# Comparing crystals of space group I4/mmm that contain tin by lattice parameter a and density of states near the Fermi level

Below you will find 14 crystals of space group I4/mmm that contain tin. Their lattice parameter a and density of states near the Fermi level were calculated with r2SCAN+rVV10, and the unnamed code was the program used.

```
crystal	a (Å)	DOS within 0.2 eV of the Fermi level (states/eV per atom)
GaNi4Sn2Sb	5.10	0.633
NiAuSn	4.04	0.631
Ni4AgSn2Sb	5.11	0.630
NiPdSn	3.88	0.628
Ni4Sn2BiSb	5.24	0.627
NiAgSn	4.06	0.623
InNi4Sn2Sb	5.18	0.615
Ni3Sn	3.76	0.604
Ni4CuSn2Sb	5.04	0.604
InAg4Sn2Sb	5.70	0.450
InAu4Sn2Sb	5.66	0.404
InNiSn	4.36	0.345
Pd3Sn	4.08	0.321
Ag3Sn	4.21	0.268
```

Comparing density of states near the Fermi level and lattice parameter a in this table, no clear relation between the two appears. Compare NiPdSn and Ni4Sn2BiSb: their density of states near the Fermi level is nearly the same (0.628 states/eV per atom and 0.627 states/eV per atom), but their lattice parameter a differs clearly (3.88 Å and 5.24 Å). The largest lattice parameter a belongs to InAg4Sn2Sb, at 5.70 Å. At the other end sits Ni3Sn, whose lattice parameter a of 3.76 Å is the smallest in the table.